### Computed Young's modulus and bulk modulus of crystals of space group Pm

The following table gives calculated Young's modulus and bulk modulus for 8 crystals of space group Pm. The calculations used MACE-MPA-0 as implemented in MACE.

```
crystal	Young's modulus (GPa)	bulk modulus (GPa)
Mg2In2HgSn	17.97	37.81
SrHfZnCd3Sb4	38.21	45.62
ZnCd2HgSe4	40.53	43.03
Ga6As4PN	87.51	70.14
Al4SbPN2	103.46	108.80
Co2PdPtSi2Ge2	176.88	160.88
Co6Ni2SiGe3	206.89	199.69
Ti4Ni4Si3Ge	211.60	160.18
```

The bulk modulus ranges from 37.81 GPa for Mg2In2HgSn to 199.69 GPa for Co6Ni2SiGe3. A higher Young's modulus tends to go with a higher bulk modulus, although not in every case. One departure from the trend concerns ZnCd2HgSe4 and SrHfZnCd3Sb4. The Young's modulus is 40.53 GPa for ZnCd2HgSe4 and 38.21 GPa for SrHfZnCd3Sb4, while the bulk modulus is 43.03 GPa and 45.62 GPa respectively, so the bulk modulus of ZnCd2HgSe4 is lower. A mean bulk modulus of 173.58 GPa applies to the 3 crystals that contain germanium, while the rest average 61.08 GPa.